Calculated mean nearest-neighbour distance and Fermi velocity of crystals that contain aluminium

The table below lists the mean nearest-neighbour distance and Fermi velocity of 11 crystals that contain aluminium, as calculated with LAK in VASP. Unlike the other columns, the mean atomic mass is obtained directly from the composition.

```
crystal     structure  mean nearest-neighbour distance (Å)  mean atomic mass (u)  mean Fermi velocity (×10⁵ m/s)
AlP           WC type                                2.550                  29.0                          13.242
Li2AlPd         F-43m                                2.652                  36.8                           9.036
TiAl2Co        P4/mmm                                2.562                  40.2                           3.342
TiAlNi2       Heusler                                2.563                  48.1                           3.130
AlNi3      Cu3Au type                                2.530                  50.8                           3.462
TiAlMo   half-Heusler                                2.671                  56.9                           2.041
HfAlC2           R-3m                                2.230                  57.4                           4.680
ZrAlNi2       Heusler                                2.667                  58.9                           3.329
HfAlNi2       Heusler                                2.644                  80.7                           3.828
HfAl          WC type                                2.992                 102.7                           4.154
AlAuTe2         P-3m1                                2.918                 119.8                           5.230
```

No tendency linking the mean nearest-neighbour distance to the Fermi velocity could be identified from these data. The Fermi velocities range from 2.041 ×10⁵ m/s for TiAlMo to 13.242 ×10⁵ m/s for AlP. A steady increase of the Fermi velocity is observed on going down the group in TiAlNi2 3.130 ×10⁵ m/s, ZrAlNi2 3.329 ×10⁵ m/s, HfAlNi2 3.828 ×10⁵ m/s.